For 9 films that contain lithium, I calculated the surface energy and work function with r2SCAN in the unnamed code, and the results are in the table below.

\begin{tabular}{lrrrr}
\hline
crystal & crystal structure & film & surface energy (J/m²) & work function (eV) \\
\hline
Li7Sn2(110) & Cmmm & 11.9 Å & 1.059 & 3.77 \\
LiC6(10-10) & P6/mmm & 11.2 Å & 4.001 & 5.62 \\
Na2LiRh3O6(010) & C2/m & 4.7 Å & 2.076 & 3.65 \\
LiOsO3(11-20) & R-3c & 7.6 Å & 1.456 & 5.24 \\
LiNi2Sn(110) & Heusler & 8.5 Å & 1.069 & 4.22 \\
Li2PtSb(110) & F-43m & 4.5 Å & 0.621 & 3.66 \\
CaLi2(10-10) & P6\_3/mmc & 10.6 Å & 0.534 & 2.81 \\
LiAg3(10-10) & P6\_3/mmc & 9.8 Å & 0.905 & 4.13 \\
Li2Mg(100) & Cmcm & 12.2 Å & 0.627 & 3.39 \\
\hline
\end{tabular}

Of all the crystals here, LiC6(10-10) has the largest work function (5.62 eV) and CaLi2(10-10) the smallest (2.81 eV). Where the work function is larger, the surface energy tends to be higher too. Against this, LiAg3(10-10) has a larger work function than Na2LiRh3O6(010) (4.13 eV against 3.65 eV), while its surface energy is lower: 0.905 J/m² against 2.076 J/m². Take Na2LiRh3O6(010) and Li2PtSb(110). Their work function is almost equal (3.65 eV against 3.66 eV), while their surface energy differs clearly (2.076 J/m² against 0.621 J/m²).